Calculated values: volume per atom and density of crystals of space group I4/mmm

The table lists the volume per atom and density of 9 crystals of space group I4/mmm, calculated with PBE in the unnamed plane-wave code. The mean atomic mass is given by the composition alone and requires no calculation of the crystal.

| crystal | mean atomic mass (u) | volume per atom (Å³) | density (g/cm³) |
|---|---|---|---|
| RbNa3Te2 | 68.27 | 52.6 | 2.15 |
| SiGe4 | 63.72 | 19.1 | 5.53 |
| BiTe | 168.29 | 34.4 | 8.12 |
| Rb | 85.47 | 88.4 | 1.61 |
| Ti2W3 | 129.45 | 16.3 | 13.15 |
| W | 183.84 | 16.5 | 18.51 |
| SrZr2O3 | 53.01 | 18.7 | 4.70 |
| Si2P3 | 29.82 | 23.5 | 2.11 |
| BaCa2 | 72.50 | 48.9 | 2.46 |

- Among the crystals listed, Rb has the largest volume per atom, at 88.4 Å³, and Ti2W3 the smallest volume per atom, at 16.3 Å³.
- On the whole, the volume per atom falls as the density rises, though the trend admits exceptions.
- BiTe has a higher density than SrZr2O3 (8.12 g/cm³ against 4.70 g/cm³), yet its volume per atom is larger, at 34.4 Å³ against 18.7 Å³.
- The higher density of BiTe compared with SrZr2O3 follows entirely from its greater mean atomic mass, 168.29 u against 53.01 u, which outweighs its larger volume per atom.